### Computed band gaps of crystals that contain scandium

The table lists 9 crystals that contain scandium with their band gaps. We calculated these values with HSEsol, using VASP 6.6.1. All structures had been relaxed with PBEsol before these calculations. The mean atomic mass column requires no calculation. The formula alone determines it.

| crystal | structure | mean atomic mass (u) | band gap (eV) |
|---|---|---|---|
| LaY3Sc4O12 | Pm | 38.87 | 6.130 |
| Lu2YScO6 | R3 | 57.98 | 5.829 |
| BaSc2HfO6 | Pmc2_1 | 50.17 | 5.133 |
| ScAlB2N4 | P3m1 | 18.70 | 3.054 |
| ScInN2 | P-4m2 | 46.95 | 2.318 |
| ScBiSO2 | Cmcm | 63.60 | 2.294 |
| MgScInC2 | P-4m2 | 41.62 | 1.712 |
| ScInN2 | P4/mmm | 46.95 | 1.619 |
| Y4Sc3GaN8 | P2/m | 42.02 | 1.166 |

At 6.130 eV, LaY3Sc4O12 shows the largest band gap of the set. Y4Sc3GaN8 shows the smallest, with 1.166 eV. The mean atomic mass and the band gap show no clear relation in this table. The 4 crystals that contain oxygen have a mean band gap of 4.846 eV. The remaining crystals average 1.974 eV.